## Crystals of space group R32: calculated transverse speed of sound, elastic constant C33 and maximum zone-centre phonon frequency without LO shift

Using UPET 0.3.1 with PET-OMat-S, we obtained the transverse speed of sound, elastic constant C33 and maximum zone-centre phonon frequency without LO shift of 9 crystals of space group R32, listed below.

| crystal | transverse speed of sound (km/s) | C33 (GPa) | max. phonon at Γ, no LO shift (cm⁻¹) |
|---|---|---|---|
| Mn2FeTe3 | 1.9 | 48.65 | 173 |
| Ba3SrSi8 | 2.5 | 94.12 | 348 |
| Au5Sb | 1.0 | 141.46 | 126 |
| Nb5Mo3 | 2.4 | 242.17 | 254 |
| Ta5Mo3 | 2.3 | 278.15 | 243 |
| Ru5Mo3 | 2.2 | 332.90 | 261 |
| Mn3Fe8Co | 3.7 | 371.36 | 301 |
| W5Mo3 | 2.7 | 374.27 | 257 |
| Hf3Ti3N4 | 3.5 | 391.19 | 629 |

At the two ends of the maximum zone-centre phonon frequency without LO shift range sit Hf3Ti3N4, with 629 cm⁻¹, and Au5Sb, with 126 cm⁻¹. As a general tendency, the maximum zone-centre phonon frequency without LO shift is higher in crystals whose transverse speed of sound is higher. Compare Nb5Mo3 and Ru5Mo3: the transverse speed of sound is higher for Nb5Mo3 (2.4 km/s against 2.2 km/s), while the maximum zone-centre phonon frequency without LO shift of Nb5Mo3 is lower (254 cm⁻¹ against 261 cm⁻¹).